**Overview of the calculated elastic constant C33, elastic constant C11 and elastic constant C13 of crystals of space group R3m that contain carbon**

Calculations with PET-OMAD-S, carried out in UPET 0.3.1, provided the elastic constant C33, elastic constant C11 and elastic constant C13 of the 12 crystals of space group R3m that contain carbon given in the table. Mean atomic masses were obtained from the chemical formulas rather than from the calculations.

| crystal | C33 (GPa) | C11 (GPa) | mean atomic mass (u) | C13 (GPa) |
|---|---|---|---|---|
| LiCSN | 73 | 19.3 | 16 | 8 |
| GeSnPbC | 75 | 111.2 | 103 | 46 |
| HfGeSnC | 226 | 146.2 | 95 | 70 |
| SiSn2C5 | 350 | 206.9 | 41 | 69 |
| Si5GeC4 | 145 | 310.6 | 26 | 15 |
| W2Si3C5 | 493 | 370.2 | 51 | 142 |
| TiTaVC2 | 372 | 409.3 | 61 | 120 |
| Ta2Nb2C3 | 407 | 420.1 | 83 | 174 |
| TiVMoC2 | 392 | 424.6 | 44 | 147 |
| ZrHf3CN3 | 407 | 447.4 | 85 | 169 |
| Ti5V2C2N5 | 446 | 491.0 | 31 | 182 |
| TiRuCN | 358 | 500.5 | 44 | 151 |

The elastic constants C13 and elastic constants C33 in the table are broadly correlated: crystals with a higher elastic constant C13 mostly show a higher elastic constant C33. This trend is not followed by Ta2Nb2C3 and W2Si3C5. For Ta2Nb2C3, the elastic constant C13 is 174 GPa and the elastic constant C33 is 407 GPa, while for W2Si3C5 they are 142 GPa and 493 GPa. Thus the elastic constant C13 of Ta2Nb2C3 is higher, but its elastic constant C33 is lower. With 493 GPa, W2Si3C5 has the highest elastic constant C33 of all crystals in the table, whereas the elastic constant C33 of LiCSN is lowest, at 73 GPa. Averaged over the 3 crystals that contain germanium, the elastic constant C33 is 149 GPa. For the other crystals, the average is 366 GPa.